### Table of ionisation energy and electron affinity for films with (0001) faces

The ionisation energy and electron affinity in this table come from revTPSS calculations in VASP and cover 8 films with (0001) faces. I used structures that had already been relaxed with PBEsol.

\begin{tabular}{lrrrr}
\hline
crystal & crystal structure & film & ionisation energy (eV) & electron affinity (eV) \\
\hline
SrCd2As2(0001) & P-3m1 & 22.0 Å & 4.05 & 3.65 \\
Si5Se2O8(0001) & – & 9 Å, Se at the surface & 6.59 & 3.91 \\
Si3N4(0001) & – & 7 Å, N at the surface & 5.79 & 3.72 \\
Na3Sb(0001) & P6\_3/mmc & 14.2 Å & 2.77 & 2.03 \\
MgSnO3(0001) & R-3 & 18.8 Å & 6.14 & 3.15 \\
GeO2(0001) & P3\_121 & 9.5 Å & 8.27 & 4.46 \\
SiO2(0001) & – & 9 Å, O at the surface & 8.42 & 4.45 \\
Si15Sb2N18(0001) & – & 7 Å, Sb at the surface & 5.27 & 3.66 \\
\hline
\end{tabular}

Sorting by ionisation energy puts the crystals roughly, but not exactly, in order of rising electron affinity. MgSnO3(0001) does not fit the trend. Compared with Si15Sb2N18(0001), its ionisation energy is higher (6.14 eV against 5.27 eV), while its electron affinity is smaller (3.15 eV against 3.66 eV). Ionisation energy ranges from 2.77 eV for Na3Sb(0001) up to 8.42 eV for SiO2(0001).